Crystals that contain carbon, with calculated densities of states near the Fermi level

The table listed the densities of states near the Fermi level of 12 crystals that contain carbon, calculated with r2SCAN in GPAW 26.7.0. The mean atomic mass came from the formula alone and needed no calculation.

```
crystal   structure  DOS within 0.2 eV of the Fermi level (states/eV per atom)  mean atomic mass (u)
HfWC           P3m1                                                      0.248                124.78
Hf3C2      P6_3/mmc                                                      0.240                111.90
TaWSiC          R3m                                                      0.696                101.22
Ta3MoC4       Pm-3m                                                      0.400                 85.86
Hf2NbVC4       Pmmm                                                      0.373                 68.61
TiTaC2         C2/m                                                      0.275                 63.21
Ge5C           P3m1                                                      0.072                 62.53
AlWCN          P3m1                                                      0.230                 59.21
YNbCS           R3m                                                      0.245                 56.47
Al2HgC2       P-3m1                                                      0.099                 55.72
Nb4CN3         Cmmm                                                      0.373                 53.21
Co2C           Pnnm                                                      0.882                 43.29
```

No crystal in the table exceeded Co2C in density of states near the Fermi level, which came to 0.882 states/eV per atom, and none fell below Ge5C, at 0.072 states/eV per atom. No clear relation between the density of states near the Fermi level and the mean atomic mass appeared in this table.